The table below lists band gap and volume per atom for 12 crystals of space group Pnma. These are calculated values, obtained with PW91 using SIESTA 5.4.2.

| crystal | band gap (eV) | volume per atom (Å³) |
|---|---|---|
| CoWP | 0.00 | 12.342 |
| NiSi | 0.00 | 12.253 |
| PtSi | 0.00 | 15.581 |
| YPt | 0.00 | 22.214 |
| CuSbSe2 | 0.42 | 24.608 |
| CuSbS2 | 0.73 | 21.700 |
| MgH2 | 1.96 | 8.331 |
| LiMnPO4 | 2.38 | 11.014 |
| BaH2 | 2.89 | 18.595 |
| CaH2 | 3.04 | 11.826 |
| SrH2 | 3.14 | 14.998 |
| LaScO3 | 3.90 | 13.518 |

I could not see any consistent connection between the band gaps and the volumes per atom in this set. The largest volume per atom in the table belongs to CuSbSe2 (24.608 Å³), and the smallest to MgH2 (8.331 Å³).